Calculations with PBE in GPAW gave the density of states near the Fermi level and work function shown here for 10 films with (100) faces. The crystal structures were relaxed beforehand with LDA.

```
crystal        crystal structure                     film  DOS within 0.2 eV of the Fermi level (states/eV per atom)  work function (eV)
TiIrO4(100)                 Cmmm                    9.5 Å                                                      0.581               5.829
Ag2PdSn(100)                Pmmn                    9.2 Å                                                      0.367               4.604
Mn2Fe3(100)                    –  10 Å, Mn at the surface                                                      1.601               4.429
W3Mo2(100)                  C2/m                    6.4 Å                                                      0.975               4.334
WMoSi4(100)                 Cmmm                    9.0 Å                                                      0.428               4.258
TiTaAl4(100)                P2/m                    6.0 Å                                                      0.559               4.183
Nb2W3Mo2(100)               C2/m                    9.9 Å                                                      0.761               3.840
YB4(100)                  P4/mbm                   10.5 Å                                                      0.226               3.777
Ti3MoN2(100)                Imm2                    6.2 Å                                                      0.746               3.620
YAg2(100)                 I4/mmm                    5.4 Å                                                      0.815               3.578
```

The work function is largest for TiIrO4(100) (5.829 eV) and smallest for YAg2(100) (3.578 eV). A relation between density of states near the Fermi level and work function cannot be made out from these values.